All 7 crystals of space group P3m1 that contain sulfur in the table were run with PBE+D3(BJ) in the unnamed code, and the columns give lattice parameter a and Poisson's ratio.

```
crystal      a (Å)  Poisson's ratio
Mo4Te3Se3S2  3.324           0.2013
GeSeS        3.512           0.2665
GeSnSe2S2    3.634           0.2657
Zr2SeS3      3.660           0.2148
ZrSeS        3.686           0.2164
In4Te2SeS    4.148           0.2847
ScInGeS      4.391           0.3251
```

By and large, the lattice parameter a is larger for crystals whose Poisson's ratio is higher. An exception shows up with GeSeS, whose Poisson's ratio of 0.2665 is higher than that of Zr2SeS3 (0.2148). Its lattice parameter a, 3.512 Å, is nonetheless smaller than the 3.660 Å of Zr2SeS3. Of all entries, ScInGeS shows the largest lattice parameter a, 4.391 Å, and Mo4Te3Se3S2 the smallest, 3.324 Å.